We calculated the mean nearest-neighbour distance and formation energy of 12 crystals that contain silicon. The method was PBE, and the program was VASP 6.6.1. The mean atomic mass is not a calculated result. It follows directly from the chemical formula.

```
crystal,structure,mean nearest-neighbour distance (Å),mean atomic mass (u),formation energy (eV/atom)
Co2NiSiGe,P-6m2,2.3577,55,-0.26
Zr3Si2GeN8,C2,1.8199,37,-1.02
HfSi5C6,P3m1,1.9206,33,-0.17
ZrTi2Si3O12,P1,1.6898,26,-2.95
HfTi2NiSi4,Pm,2.4610,56,-0.55
Si4GeSnP8,Pm,2.2877,39,0.09
TiPt2IrSi4,Pm,2.4536,93,-0.63
Si3GeSn2,Imm2,2.5290,66,0.13
Si5Ge2Sn,Amm2,2.4246,51,0.08
ZrSi2N4,Pm,1.8006,29,-1.00
Si3GeC6,Cm,1.7213,23,0.51
Zr5Si3,I4/mcm,2.7148,68,-0.81
```

No clear trend links the formation energy to the mean nearest-neighbour distance here.